This section collects volume per atom and density for 7 crystals of space group P-43m that contain nitrogen. The values are results of AM05 calculations carried out with SIESTA.

| crystal | volume per atom (Å³) | density (g/cm³) |
|---|---|---|
| Al4PN3 | 12.7 | 2.9 |
| In4PN3 | 18.1 | 6.1 |
| ScIn3N4 | 15.4 | 6.0 |
| Sc3InN4 | 14.6 | 4.3 |
| In4Sb3N | 29.5 | 5.9 |
| Ga4PN3 | 13.5 | 5.4 |
| B4PN3 | 7.3 | 3.3 |

The volume per atom and the density tend to rise together: a larger volume per atom usually comes with a higher density. An exception is found in Al4PN3 and B4PN3. The volume per atom is 12.7 Å³ for Al4PN3 and 7.3 Å³ for B4PN3, so Al4PN3 has the larger volume per atom, while its density, 2.9 g/cm³, is lower than that of B4PN3, 3.3 g/cm³. Throughout this report, density is obtained as the mean atomic mass divided by the volume per atom, using u and Å³, and then multiplied by 1.6605 to express it in g/cm³.